# Computed effective electron mass and formation energy of crystals that contain tellurium

Calculations with rev-vdW-DF2, run in VASP, gave the effective electron mass and formation energy of 12 crystals that contain tellurium, which are listed in the table. The column for mean atomic mass was filled in from the formulas, not from the calculations.

```
crystal     structure  electron mass (mₑ)  mean atomic mass (u)  formation energy (eV/atom)
CdMoTeO6      P-42_1m               1.553                    48                     -1.6660
Mo4Te3Se4S         Pm               0.591                    93                     -0.5439
MoTeSe           Imm2               0.561                   101                     -0.4595
W2Te3Se          Pmm2               0.485                   138                     -0.1623
WTeSe          P6_3mc               0.459                   130                     -0.2760
ScSbTeSe2        P2/m               0.391                    90                     -0.8384
Sb4Te3S3           Cm               0.278                    97                     -0.2132
GaSb3Te2S4         Cm               0.269                    82                     -0.3054
Sn4Te2SeS          Pm               0.215                   105                     -0.3856
BiTeCl         P6_3mc               0.192                   124                     -0.6521
Bi6Te7Se2        C2/m               0.099                   154                     -0.2492
In6TeSe2S3         Cm               0.075                    89                     -0.4955
```

In this set, the effective electron mass was largest for CdMoTeO6, with 1.553 mₑ, and smallest for In6TeSe2S3, with 0.075 mₑ. Comparing the mean atomic mass with the effective electron mass gave no clear pattern for the crystals in the table. Splitting the table gave a mean effective electron mass of 0.902 mₑ for the 3 crystals that contain molybdenum and of 0.274 mₑ for the rest.